Below are r2SCAN results for 6 films with (11-20) faces. The calculations were run in VASP 6.6.1 and give the surface energy and band gap of each crystal.

```
crystal	crystal structure	film	surface energy (J/m²)	band gap (eV)
ScInN2(11-20)	P3m1	7.1 Å	1.608	1.619
InAuSb2(11-20)	P3m1	8.6 Å	0.184	0.000
Mg4Se3S(11-20)	P-6m2	4.5 Å	0.471	3.211
ThHg2(11-20)	P6_3/mmc	9.7 Å	1.155	0.000
LuB2(11-20)	P6/mmm	6.4 Å	2.636	0.000
InSb(11-20)	wurtzite	7.0 Å	0.414	0.936
```

The surface energy of LuB2(11-20) is the highest in this set, at 2.636 J/m². At the other end, InAuSb2(11-20) has a surface energy of 0.184 J/m². The data give no sign of a systematic connection between band gap and surface energy.